**A look at films with (110) faces through their density of states near the Fermi level and work function**

Using VASP 6.6.1 and the r2SCAN method, we computed the density of states near the Fermi level and work function for 13 films with (110) faces, and the table gathers them in one place. Before these calculations, each structure was relaxed with another method, PBEsol.

\begin{tabular}{lrrrr}
\hline
crystal & crystal structure & film & DOS within 0.2 eV of the Fermi level (states/eV per atom) & work function (eV) \\
\hline
La5Al3Ge5Sn2(110) & – & 8 Å, Sn at the surface & 0.458 & 3.66 \\
LuH2(110) & fluorite & 8.8 Å & 0.203 & 1.73 \\
Ra(110) & – & 11 Å, Ra at the surface & 0.915 & 2.31 \\
TiAlRu2(110) & Heusler & 8.5 Å & 0.610 & 4.61 \\
W(110) & bcc & 13.4 Å & 0.546 & 4.94 \\
AlGaAu(110) & P4mm & 12.9 Å & 0.308 & 4.69 \\
YAl(110) & CsCl type & 10.1 Å & 0.533 & 3.26 \\
HfTa2C3(110) & – & 9 Å, Hf at the surface & 0.335 & 3.26 \\
TaC(110) & – & 9 Å, Ta at the surface & 0.336 & 3.92 \\
MnFe2Ni3(110) & Pmmm & 4.0 Å & 0.706 & 4.71 \\
Al3Rh(110) & P4/mmm & 8.0 Å & 0.493 & 4.62 \\
TaReTe2S2(110) & Imm2 & 15.3 Å & 0.394 & 4.75 \\
TiCrN2(110) & P4/mmm & 6.2 Å & 0.167 & 3.36 \\
\hline
\end{tabular}

There is no evident pattern connecting the density of states near the Fermi level with the work function among these crystals.